Calculated outward shift of the neighbours, maximum shift of a host atom and maximum atomic spin moment for silicon vacancies

For 16 silicon vacancies, the outward shift of the neighbours, maximum shift of a host atom and maximum atomic spin moment given below were calculated with r2SCAN using VASP 6.6.1.

| crystal | crystal structure | defect | mean outward shift of neighbours (Å) | max. shift of a host atom (Å) | max. spin moment of an atom (μB) |
|---|---|---|---|---|---|
| SiSnC2 | P-4m2 | Si vacancy, cell of 31 atoms | 0.4 | 0.42 | 0.4 |
| Si3SnO8 | Cmmm | Si vacancy (site 1 of 2), cell of 23 atoms | 0.2 | 0.26 | 0.5 |
| ZrSi3O8 | Cmmm | Si vacancy (site 2 of 2), cell of 23 atoms | 0.2 | 0.25 | 0.7 |
| YTaSi2O8 | I-4m2 | Si vacancy (site 1 of 2), cell of 35 atoms | 0.1 | 0.28 | 0.7 |
| Ti2Si3C5 | P3m1 | Si vacancy (site 1 of 3), cell of 29 atoms | 0.4 | 0.48 | 0.3 |
| Si5GeN8 | Pm | Si vacancy (site 2 of 5), cell of 27 atoms | 0.1 | 0.25 | 0.7 |
| Si3N4 | P6_3/m | Si vacancy, cell of 41 atoms | 0.1 | 0.21 | 0.7 |
| SiO2 | Fddd | Si vacancy, cell of 35 atoms | -0.2 | 0.78 | 0.9 |
| Li2SiO3 | Cmc2_1 | Si vacancy, cell of 35 atoms | -0.1 | 0.77 | 0.8 |
| MnSi | P2_13 | Si vacancy, cell of 31 atoms | 0.0 | 0.05 | 2.8 |
| Hf2Si3C5 | P3m1 | Si vacancy (site 3 of 3), cell of 29 atoms | 0.3 | 0.37 | 0.4 |
| Si4Ge | I-4m2 | Si vacancy (site 2 of 5), cell of 49 atoms | -0.1 | 0.11 | 0.1 |
| Si2N2O | Cmc2_1 | Si vacancy, cell of 29 atoms | 0.1 | 0.36 | 0.6 |
| HfSiC2 | P3m1 | Si vacancy (site 1 of 3), cell of 35 atoms | 0.4 | 0.46 | 0.4 |
| Mn3Si | Fm-3m | Si vacancy, cell of 31 atoms | -0.2 | 0.16 | 2.9 |
| SnSiO4 | Cmmm | Si vacancy, cell of 23 atoms | 0.2 | 0.35 | 0.5 |

Crystals with a larger maximum atomic spin moment mostly have a smaller outward shift of the neighbours. The Si vacancy in ZrSi3O8 and the Si vacancy in Si4Ge go against this tendency: the Si vacancy in ZrSi3O8 has the larger maximum atomic spin moment (0.7 μB against 0.1 μB), yet its outward shift of the neighbours, 0.2 Å, is larger than that of the Si vacancy in Si4Ge, -0.1 Å.